## Computed density of states near the Fermi level and mean nearest-neighbour distance of films with (110) faces

We compute the density of states near the Fermi level and mean nearest-neighbour distance of 13 films with (110) faces with PBEsol, using VASP, and collect the results in the table.

\begin{tabular}{lrrrr}
\hline
crystal & crystal structure & film & DOS within 0.2 eV of the Fermi level (states/eV per atom) & mean nearest-neighbour distance (Å) \\
\hline
TiTaRu2(110) & P4/mmm & 6.5 Å & 0.784 & 2.63 \\
Ta2In3(110) & – & 13 Å, Ta at the surface & 1.697 & 2.90 \\
CoPt(110) & – & 11 Å, Pt at the surface & 1.280 & 2.56 \\
Co3Ni2Ru(110) & Pmmm & 4.1 Å & 1.526 & 2.39 \\
MoSiGe(110) & I4mm & 4.6 Å & 0.740 & 2.51 \\
MgCuSb(110) & half-Heusler & 4.4 Å & 0.161 & 2.55 \\
LuS(110) & rock salt & 7.5 Å & 0.444 & 2.61 \\
FeCo4(110) & I4/mmm & 6.9 Å & 1.167 & 2.41 \\
MnFe2Co(110) & P4mm & 3.9 Å & 1.208 & 2.36 \\
Fe4Ni(110) & I4/m & 4.4 Å & 1.249 & 2.37 \\
Hf3Nb2Ru5(110) & – & 11 Å, Nb at the surface & 0.573 & 2.69 \\
MoAs(110) & I4\_1md & 8.2 Å & 0.991 & 2.47 \\
Nb2CN(110) & P4/mmm & 6.6 Å & 0.541 & 2.13 \\
\hline
\end{tabular}

The mean nearest-neighbour distance does not follow the density of states near the Fermi level in any clear way here.